Using SIESTA and PBE, I worked out the mean nearest-neighbour distance, effective electron mass and minimum direct gap of 6 crystals that contain niobium. The results are gathered in the table.

```
crystal,mean nearest-neighbour distance (Å),electron mass (mₑ),minimum direct gap (eV)
Nb3Al3N8 (P-6),1.8871,0.89,1.219
Ba2LaNbSe6 (C2/m),2.7696,0.37,0.393
Na2TaNbSe6 (R3),2.5366,0.55,0.848
NaNbO3 (Amm2),2.0296,0.50,2.919
Ta3NbN4O4 (Cm),1.9555,1.49,2.153
Li2NbBiO6 (R-3),2.0050,0.96,1.159
```

Of all the crystals in the table, Ba2LaNbSe6 has the largest mean nearest-neighbour distance, 2.7696 Å. The smallest mean nearest-neighbour distance, 1.8871 Å, belongs to Nb3Al3N8. As a rule of thumb, the mean nearest-neighbour distance and the effective electron mass pull in opposite directions here: where the mean nearest-neighbour distance is larger, the effective electron mass tends to be smaller. Na2TaNbSe6 and NaNbO3 break the pattern. With 2.5366 Å, Na2TaNbSe6 has the larger mean nearest-neighbour distance (against 2.0296 Å for NaNbO3), while its effective electron mass of 0.55 mₑ is larger than the 0.50 mₑ of NaNbO3.